### Band gaps of crystals of space group Pna2_1

Calculated band gaps for 10 crystals of space group Pna2_1 follow. Method: GLLB-SC, program: GPAW 26.7.0. Geometry came from a prior PBEsol relaxation. The mean atomic mass column comes from the chemical formula, not from the calculations.

```json
[
  {"crystal": "MgGeAs2", "band gap (eV)": 1.697, "mean atomic mass (u)": 62},
  {"crystal": "ZnSnN2", "band gap (eV)": 0.886, "mean atomic mass (u)": 53},
  {"crystal": "ZnGeN2", "band gap (eV)": 3.059, "mean atomic mass (u)": 42},
  {"crystal": "GaCuO2", "band gap (eV)": 0.994, "mean atomic mass (u)": 41},
  {"crystal": "NbAsO4", "band gap (eV)": 4.770, "mean atomic mass (u)": 39},
  {"crystal": "MgGeN2", "band gap (eV)": 4.708, "mean atomic mass (u)": 31},
  {"crystal": "NaGaO2", "band gap (eV)": 6.037, "mean atomic mass (u)": 31},
  {"crystal": "ZnSiN2", "band gap (eV)": 5.309, "mean atomic mass (u)": 30},
  {"crystal": "MgSiP2", "band gap (eV)": 3.120, "mean atomic mass (u)": 29},
  {"crystal": "LiGaO2", "band gap (eV)": 6.059, "mean atomic mass (u)": 27}
]
```

Band gap is largest for LiGaO2, at 6.059 eV, and smallest for ZnSnN2, at 0.886 eV. As a rule, the band gap is smaller in crystals whose mean atomic mass is higher. The tendency does not hold for NaGaO2 and MgSiP2. Despite a higher mean atomic mass (31 u against 29 u), NaGaO2 has a larger band gap, 6.037 eV against 3.120 eV. In the series ZnSiN2 5.309 eV, ZnGeN2 3.059 eV, ZnSnN2 0.886 eV, each step down the group gives a lower value of band gap.